The table below lists the formation energy, density, effective electron mass and band gap of 7 crystals that contain sulfur, which we calculate with PBEsol in VASP. Calculations of this kind do not show whether all of these crystals can be made, and some of them exist only on paper.

```
crystal         structure  formation energy (eV/atom)  density (g/cm³)  electron mass (mₑ)  band gap (eV)
Lu3YS3O3               Pm                       −2.80            7.068               0.699            2.1
MgZn2CdS4              Cm                       −0.90            3.838               0.177            1.9
BaWS4              I4_1/a                       −1.01            4.531               1.296            1.4
K4Se3S3                P1                       −0.78            2.878               0.479            0.9
Al2GaInSeS5            Pm                       −0.76            3.403               0.363            0.8
Zn4PbS5               R3m                       −0.67            4.861               0.933            0.7
Mg2Ag4Ge2Te5S3         P1                       −0.31            5.184               0.190            0.4
```

In most cases, a higher formation energy goes together with a smaller band gap. Compare MgZn2CdS4 with BaWS4: MgZn2CdS4 has the higher formation energy, −0.90 eV/atom against −1.01 eV/atom, while its band gap of 1.9 eV is larger than the 1.4 eV of BaWS4.